Calculated lattice parameter a, minimum direct gap and density for crystals of space group I-4 that contain phosphorus

Collected here are 6 crystals of space group I-4 that contain phosphorus together with their lattice parameter a, minimum direct gap and density, as calculated in VASP 6.6.1 with TPSS.

<table>
<tr><th>crystal</th><th>a (Å)</th><th>minimum direct gap (eV)</th><th>density (g/cm³)</th></tr>
<tr><td>ScPS4</td><td>6.098</td><td>1.69</td><td>2.335</td></tr>
<tr><td>Al5AsP4</td><td>8.747</td><td>2.02</td><td>2.618</td></tr>
<tr><td>AlPS4</td><td>5.692</td><td>2.80</td><td>2.208</td></tr>
<tr><td>InPS4</td><td>5.864</td><td>2.63</td><td>2.928</td></tr>
<tr><td>Al5BiP4</td><td>8.922</td><td>1.51</td><td>3.448</td></tr>
<tr><td>Al5SbP4</td><td>8.886</td><td>1.73</td><td>2.844</td></tr>
</table>

Crystals with a larger minimum direct gap tend to have a smaller lattice parameter a. Al5AsP4 and ScPS4 provide a counterexample. The minimum direct gap of Al5AsP4 is larger (2.02 eV against 1.69 eV), but the lattice parameter a of Al5AsP4 is larger (8.747 Å against 6.098 Å).